Calculated band gaps of crystals that contain bromine

The table lists the band gaps of 11 crystals that contain bromine, as calculated at the LDA level with FLEUR. All structures had been relaxed previously, using PBE+D3(BJ). The column for the mean atomic mass is given by the formula and does not depend on the calculations.

| crystal | structure | band gap (eV) | mean atomic mass (u) |
|---|---|---|---|
| VInP2Br2 | P-6m2 | 0.00 | 64.6 |
| BiBr3 | P-31m | 2.43 | 112.2 |
| BiSBr | Pnma | 1.74 | 107.0 |
| AlCuBrN | R3m | 0.00 | 46.1 |
| HfBrN | Pmmn | 1.96 | 90.8 |
| NbBi2SbBr2 | P-6m2 | 0.00 | 132.1 |
| GaCuBr4 | C2/m | 0.27 | 75.5 |
| AuBr | P4_2/ncm | 1.35 | 138.4 |
| GaSBr | Pmmn | 1.27 | 60.6 |
| Mg2IBr3 | P3m1 | 2.73 | 69.2 |
| MgBr2 | CdI2 type | 4.04 | 61.4 |

A pair with closely matching mean atomic masses is formed by GaSBr (60.6 u) and MgBr2 (61.4 u). Their band gaps are nevertheless clearly apart, at 1.27 eV and 4.04 eV. No clear relation between the mean atomic mass and the band gap is apparent in this table. It is known that LDA usually underestimates band gaps relative to measurement.